**Computed surface energy and mean nearest-neighbour distance for a set of films with (001) faces**

Using UPET 0.3.1 at the PET-MAD-S 1.6+D3(BJ) level, we calculated the surface energy and mean nearest-neighbour distance of 9 films with (001) faces. The results are tabulated below.

| crystal | crystal structure | film | surface energy (J/m²) | mean nearest-neighbour distance (Å) |
|---|---|---|---|---|
| Al4GeO8(001) | C2/m | 15.1 Å | 1.953 | 1.780 |
| RuP3(001) | P-1 | 3.6 Å | 1.616 | 2.212 |
| SrSi2(001) | P4_332 | 4.9 Å | 0.987 | 2.621 |
| TiO2(001) | C2/m | 12.7 Å | 0.767 | 1.847 |
| CaS(001) | rock salt | 8.5 Å | 0.660 | 2.811 |
| NaF(001) | rock salt | 9.3 Å | 0.538 | 2.281 |
| AgCl(001) | rock salt | 11.2 Å | 0.347 | 2.706 |
| KF(001) | rock salt | 15.9 Å | 0.340 | 2.638 |
| NaBr(001) | rock salt | 5.9 Å | 0.257 | 2.910 |

- In terms of surface energy, the extremes are Al4GeO8(001) (1.953 J/m²) and NaBr(001) (0.257 J/m²).
- As a rule, though not in every case, the surface energy is lower where the mean nearest-neighbour distance is larger.
- CaS(001) and KF(001) go against this tendency. CaS(001) has the larger mean nearest-neighbour distance (2.811 Å against 2.638 Å), yet its surface energy is higher (0.660 J/m² against 0.340 J/m²).